The linear thermal expansion coefficient at 300 K and longitudinal speed of sound given below were computed for 12 elemental crystals at the PBEsol level, with VASP 6.6.1 used for all runs.

\begin{tabular}{lrr}
\hline
crystal & linear thermal expansion at 300 K (×10⁻⁶/K) & longitudinal speed of sound (km/s) \\
\hline
C (P6\_3/mmc) & 1.03 & 18.1 \\
La (P6\_3/mmc) & 2.93 & 2.8 \\
Ge (P6\_3/mmc) & 5.85 & 4.9 \\
Nb (Fd-3m) & 5.93 & 5.4 \\
Ir (fcc) & 6.10 & 5.6 \\
Ir (R-3m) & 6.24 & 5.3 \\
As (R-3m) & 11.37 & 4.3 \\
Si (I4\_1/amd) & 11.83 & 7.8 \\
Cu (P6\_3/mmc) & 14.09 & 5.1 \\
Te (P3\_121) & 14.37 & 3.2 \\
Al (I4/mmm) & 19.45 & 6.7 \\
Li (R-3m) & 35.39 & 5.9 \\
\hline
\end{tabular}

In terms of longitudinal speed of sound, C comes out on top with 18.1 km/s, and La at the bottom with 2.8 km/s. The values of longitudinal speed of sound show no clear dependence on linear thermal expansion coefficient at 300 K here.